### Crystals of space group R-3m that contain chlorine and their electronic permittivity, lattice parameter a, formation energy and birefringence

The table lists 6 crystals of space group R-3m that contain chlorine. For each, it gives the electronic permittivity, lattice parameter a, formation energy and birefringence. All values were calculated with PBE in VASP.

| crystal | electronic relative permittivity | a (Å) | formation energy (eV/atom) | birefringence, extraordinary less ordinary index |
|---|---|---|---|---|
| Li4BrCl3 | 3.083 | 3.71 | −1.779 | −0.0086 |
| NaLiCl2 | 2.693 | 3.82 | −1.822 | −0.0030 |
| NaAgCl2 | 3.357 | 4.04 | −1.134 | −0.0604 |
| Na2BrCl | 2.669 | 4.14 | −1.735 | −0.0061 |
| KNaCl2 | 2.392 | 4.25 | −1.889 | 0.0032 |
| SrMgCl4 | 3.112 | 4.96 | −2.018 | −0.0142 |

KNaCl2 has the highest birefringence in the table, at 0.0032. NaAgCl2 has the lowest, at -0.0604. The electronic permittivity and the birefringence tend to move in opposite directions. A higher electronic permittivity usually comes with a lower birefringence. An exception is NaLiCl2 compared with Na2BrCl. Its electronic permittivity is higher: 2.693 versus 2.669. Its birefringence is higher: -0.0030 versus -0.0061.